For 10 point defects in crystals that contain ruthenium, the distance to the site's neighbours and substitution energy given below were calculated with PBEsol, using the unnamed code.

| crystal | crystal structure | defect | mean distance to neighbours (Å) | substitution energy (eV) |
|---|---|---|---|---|
| TaAlCoRu | P4mm | Au-doped, cell of 32 atoms | 2.87 | 1.4 |
| Al3Ru2 | I4/mmm | Cd-doped, cell of 45 atoms | 2.81 | 2.3 |
| IrRuSi2 | P4/mmm | Ni-doped, cell of 32 atoms | 2.69 | −0.4 |
| Al2Ru | Fddd | Ga-doped, cell of 48 atoms | 2.64 | 0.3 |
| MnRu2Sb | Heusler | Cr-doped, cell of 32 atoms | 2.64 | 0.3 |
| TiNbRu2 | P4/mmm | Co-doped, cell of 32 atoms | 2.64 | 0.4 |
| Al4CuRu | I422 | Zn-doped, cell of 24 atoms | 2.60 | 0.4 |
| Al4NiRu3 | Im-3m | Co-doped, cell of 32 atoms | 2.53 | 0.4 |
| RuWO4 | P-42_1m | N-doped, cell of 24 atoms | 1.90 | 1.9 |
| RuO2 | P4_2/mnm | Mn-doped, cell of 24 atoms | 1.90 | −1.8 |

In this table the distance to the site's neighbours and the substitution energy show no clear relation. The 5 crystals that contain aluminium have a mean distance to the site's neighbours of 2.69 Å, the others a mean of 2.35 Å.